## Calculated mean nearest-neighbour distance and band gap for crystals of four elements

The table lists mean nearest-neighbour distance and band gap for 11 crystals of four elements. We compute every value with r2SCAN, running VASP 6.6.1.

```
crystal       structure  mean nearest-neighbour distance (Å)  band gap (eV)
LuScAl2O6         I-42m                                1.930          3.461
Ba2SrTi3O9         Amm2                                2.075          2.451
LiGa2CuSe4          I-4                                2.432          1.364
MgSc4ZnSe8        F-43m                                2.566          0.963
CoNiRu2Si8         C2/m                                2.311          0.000
Al3NiPtIr          P4mm                                2.551          0.000
Zr2TiTaSi4         Pmm2                                2.619          0.000
Ag6AsPTe8            Pm                                2.632          0.000
ZrV2MoSi4          Pmm2                                2.557          0.000
Sr2Au3PdGe4  I2_12_12_1                                2.728          0.000
Hf2Ti5NbSi8        Pmm2                                2.595          0.000
```

When the band gap goes up, the mean nearest-neighbour distance mostly goes down. MgSc4ZnSe8 breaks this: its band gap is 0.963 eV against 0.000 eV for CoNiRu2Si8, so it has the larger band gap, yet its mean nearest-neighbour distance of 2.566 Å is larger than the 2.311 Å of CoNiRu2Si8. Sr2Au3PdGe4 has the largest mean nearest-neighbour distance in the table, 2.728 Å, and LuScAl2O6 has the smallest, 1.930 Å.